# Cadmium-doped crystals that contain tungsten compared by change in volume per atom and distance to the site's neighbours

The table collects PBEsol results from the unnamed code for the change in volume per atom and distance to the site's neighbours of 6 cadmium-doped crystals that contain tungsten.

```
crystal     crystal structure                                                             defect  change in volume (%)  mean distance to neighbours (Å)
MgW                      Cmmm  Cd-doped, −1% biaxial strain in the (010) plane, cell of 36 atoms                   0.1                            2.971
Ta2NbAl12W               Pmmm                                         Cd-doped, cell of 32 atoms                   1.0                            2.846
WN                    WC type                                         Cd-doped, cell of 36 atoms                   1.6                            2.327
WSi2                   I4/mmm                                         Cd-doped, cell of 27 atoms                   2.2                            2.685
ZnWO4                    P2/c                                         Cd-doped, cell of 24 atoms                   3.6                            2.227
WO3                    P4/ncc                                         Cd-doped, cell of 32 atoms                   4.3                            2.133
```

In most cases, the crystal with the larger distance to the site's neighbours has the smaller change in volume per atom. The tendency does not hold for Cd-doped WSi2 and Cd-doped WN. With a distance to the site's neighbours of 2.685 Å, Cd-doped WSi2 exceeds Cd-doped WN (2.327 Å) in this respect, but its change in volume per atom of 2.2 % is larger than that of Cd-doped WN, which is 1.6 %. With 4.3 %, Cd-doped WO3 tops the table in change in volume per atom, and Cd-doped MgW comes last with 0.1 %.